Calculated quantities: Debye temperature, volume per atom and band gap. Set: 6 crystals that contain silicon. Method: PBE. Program: ABINIT.

```
crystal    structure  elastic Debye temperature (K)  volume per atom (Å³)  band gap (eV)
BaSi2         P4_332                          316.3                 25.81            0.0
Si3Ge5         P-43m                          421.1                 22.39            0.3
Si7Sn          P-43m                          500.2                 22.11            0.2
SiGe           P-6m2                          444.5                 21.95            0.3
Mg4SiSnO8      F-43m                          654.9                 10.71            3.0
Si3C5          P-43m                         1274.7                  9.26            1.4
```

A higher Debye temperature is mostly accompanied by a smaller volume per atom. Compare Si7Sn (Debye temperature 500.2 K, volume per atom 22.11 Å³) with SiGe (Debye temperature 444.5 K, volume per atom 21.95 Å³). Here the crystal with the higher Debye temperature has the larger volume per atom. The largest value of Debye temperature is found for Si3C5, the smallest for BaSi2. The two values are 1274.7 K and 316.3 K.